We calculated the density, formation energy and volume per atom of 14 crystals of space group P-4m2. The method was r2SCAN. The calculations ran in VASP. The mean atomic mass was not calculated. It is taken from the formula.

```
crystal       density (g/cm³)  mean atomic mass (u)  formation energy (eV/atom)  volume per atom (Å³)
SiC3                     3.33                  16.0                        0.38                  8.00
Al2CS                    2.68                  24.5                       -0.71                 15.16
B2AsN                    4.80                  27.6                        0.02                  9.57
Mg2Fe3Co3C2              6.13                  41.7                        0.08                 11.29
ScCuS2                   3.43                  43.2                       -1.35                 20.92
Na3Zr3In2C2              4.98                  59.6                       -0.01                 19.90
Zr8N5                    6.82                  61.5                       -1.57                 14.98
CsRb3Pt2Cl12             3.94                  66.9                       -1.48                 28.25
GaIn5P6                  4.64                  69.1                       -0.38                 24.76
B2BiAs                   7.51                  76.4                        0.45                 16.90
CsKCdSe2                 4.13                  88.5                       -0.80                 35.55
Fe3Co3Pt2               12.10                  91.8                       -0.18                 12.60
Sr3Hf3In2C2              7.53                 105.2                       -0.10                 23.21
Hg6Te5S                  7.65                 156.1                       -0.18                 33.88
```

The mean atomic mass and the volume per atom tend to rise together. There may be exceptions. The tendency does not hold for Fe3Co3Pt2 and ScCuS2. The mean atomic mass of Fe3Co3Pt2 is 91.8 u, that of ScCuS2 is 43.2 u. The volume per atom of Fe3Co3Pt2 is 12.60 Å³, that of ScCuS2 is 20.92 Å³, so it is smaller for Fe3Co3Pt2.